For 14 crystals of space group P4/nmm that contain germanium, the c-axis product of resistivity and mean free path and lattice parameter a were calculated with PBEsol using the unnamed plane-wave code, and the table gives the results.

| crystal | c-axis product of resistivity and mean free path (×10⁻¹⁶ Ω m²) | a (Å) |
|---|---|---|
| ZrTiGe | 18.04 | 3.817 |
| HfTiGe | 27.11 | 3.830 |
| TaSiGe | 17.03 | 3.304 |
| PdSiGe | 7.28 | 3.381 |
| TiGeSb | 49.83 | 3.675 |
| TiRuGe | 23.90 | 3.945 |
| NiRuGe | 15.64 | 3.549 |
| NiPdGe | 32.07 | 3.582 |
| TiVGe | 20.14 | 3.541 |
| TaWGe | 22.22 | 3.733 |
| YTiGe | 38.87 | 4.012 |
| TaVGe | 13.81 | 3.567 |
| VSiGe | 16.24 | 3.172 |
| ZrGeSb | 63.01 | 3.788 |

At 63.01 ×10⁻¹⁶ Ω m², the c-axis product of resistivity and mean free path of ZrGeSb is the largest in the set, and at 7.28 ×10⁻¹⁶ Ω m², that of PdSiGe is the smallest. Where the lattice parameter a is larger, the c-axis product of resistivity and mean free path is usually larger too. ZrTiGe and NiPdGe run against this tendency: ZrTiGe has the larger lattice parameter a (3.817 Å against 3.582 Å), yet its c-axis product of resistivity and mean free path is smaller, 18.04 ×10⁻¹⁶ Ω m² against 32.07 ×10⁻¹⁶ Ω m². For the rest of the table the mean c-axis product of resistivity and mean free path is 29.51 ×10⁻¹⁶ Ω m², compared with 13.52 ×10⁻¹⁶ Ω m² for the 3 crystals that contain silicon. For ZrTiGe, the lattice parameter a is 3.817 Å and the c-axis product of resistivity and mean free path 18.04 ×10⁻¹⁶ Ω m². For ZrGeSb, these are 3.788 Å and 63.01 ×10⁻¹⁶ Ω m², close in the first but not in the second.